### Crystals of space group R-3m: mean nearest-neighbour distance, formation energy and density

Here we look at 12 crystals of space group R-3m. Their mean nearest-neighbour distance, formation energy and density were calculated with SevenNet-0, using SevenNet 0.13.0, and are given in the table.

```
crystal      mean nearest-neighbour distance (Å)  formation energy (eV/atom)  density (g/cm³)
CuPF4                                      1.835                     -1.3220             3.97
CdPbF4                                     2.403                     -2.2445             6.97
Ca2NF                                      2.461                     -2.0625             2.95
Ni3Cu                                      2.476                      0.0287             9.03
Al2Ru5                                     2.579                     -0.2140             9.59
Mg2Mn3AlSe8                                2.579                     -0.7155             4.53
ZnHgS2                                     2.641                     -0.2050             7.11
Gd2Zn17                                    2.642                     -0.2539             7.66
LiY3Zn2Pd2                                 2.772                     -0.4227             5.72
Hg2SeS                                     2.843                      0.0051             9.13
Ba2TeO                                     3.058                     -2.0300             5.49
SrPbTe2                                    3.322                     -1.0786             6.18
```

When we compare the formation energy with the density, we see that a higher formation energy usually comes with a higher density. One case that goes against this is Mg2Mn3AlSe8 compared with CdPbF4. With a formation energy of -0.7155 eV/atom against -2.2445 eV/atom, Mg2Mn3AlSe8 has the higher formation energy, but its density of 4.53 g/cm³ is lower than the 6.97 g/cm³ of CdPbF4.